**Films with (010) faces, calculated band gap, mean nearest-neighbour distance and surface energy**

For 10 films with (010) faces, band gap, mean nearest-neighbour distance and surface energy were calculated with r2SCAN+D3(BJ)-ATM using the unnamed plane-wave code and are tabulated below.

| crystal | crystal structure | film | band gap (eV) | mean nearest-neighbour distance (Å) | surface energy (J/m²) |
|---|---|---|---|---|---|
| NbVO5(010) | Cm | 5.5 Å | 2.1 | 1.7326 | 0.691 |
| HfSiO4(010) | Cmmm | 13.0 Å | 2.2 | 1.8365 | 1.543 |
| TaNbO5(010) | P2_1/m | 5.7 Å | 2.9 | 1.8582 | 0.879 |
| Ga2O3(010) | Pbcn | 5.0 Å | 1.8 | 1.8730 | 1.785 |
| Ta2O5(010) | Cmmm | 13.0 Å | 1.4 | 1.9251 | 0.910 |
| YNbO4(010) | C2/c | 16.4 Å | 3.8 | 1.9354 | 1.450 |
| SrCa4O5(010) | C2/m | 5.1 Å | 1.8 | 2.3131 | 1.871 |
| SrCaZn4P4(010) | C2/m | 8.0 Å | 1.6 | 2.4796 | 0.940 |
| Nb2AsP(010) | Pc | 4.8 Å | 0.0 | 2.5139 | 2.009 |
| Al2Cu(010) | Cmcm | 11.7 Å | 0.0 | 2.6175 | 1.472 |

Although Ta2O5(010) and YNbO4(010) have almost equal mean nearest-neighbour distance (1.9251 Å, 1.9354 Å), the band gap is 1.4 eV for Ta2O5(010) and 3.8 eV for YNbO4(010). As the mean nearest-neighbour distance rises, the band gap mostly falls.

The trend does not hold for YNbO4(010) and NbVO5(010). YNbO4(010) has the larger mean nearest-neighbour distance, 1.9354 Å against 1.7326 Å, but its band gap is larger, 3.8 eV against 2.1 eV. The mean band gap is 2.3 eV among the 7 crystals that contain oxygen and 0.5 eV among the others.